Crystals that contain lanthanum: calculated minimum optical phonon frequency and longitudinal speed of sound

Calculated values of the minimum optical phonon frequency and longitudinal speed of sound are reported here for 7 crystals that contain lanthanum. All calculations were carried out in MACE 0.3.16 at the MACE-MPA-0+D3(BJ) level.

```
crystal	structure	min. optical phonon at Γ (cm⁻¹)	longitudinal speed of sound (km/s)
LaIn2AsO6	P-3m1	-276.84	5.35
LaScIn2O6	P-3m1	-105.09	5.98
CsLaTe2	R-3m	50.93	3.04
La2Si2O7	P2_1/m	55.55	5.75
LaYAl2O6	Imm2	58.70	7.63
KLaC2O6	Cm	75.25	3.97
La2LuAlO6	C2/m	86.15	5.88
```

No clear relation between the minimum optical phonon frequency and the longitudinal speed of sound is seen in this table. The lowest minimum optical phonon frequency was calculated for LaIn2AsO6 and the highest for La2LuAlO6, with values of -276.84 cm⁻¹ and 86.15 cm⁻¹ respectively.

The phonon frequencies are tabulated with imaginary frequencies given a negative sign. An imaginary frequency signals that the structure, as set up, is not stable.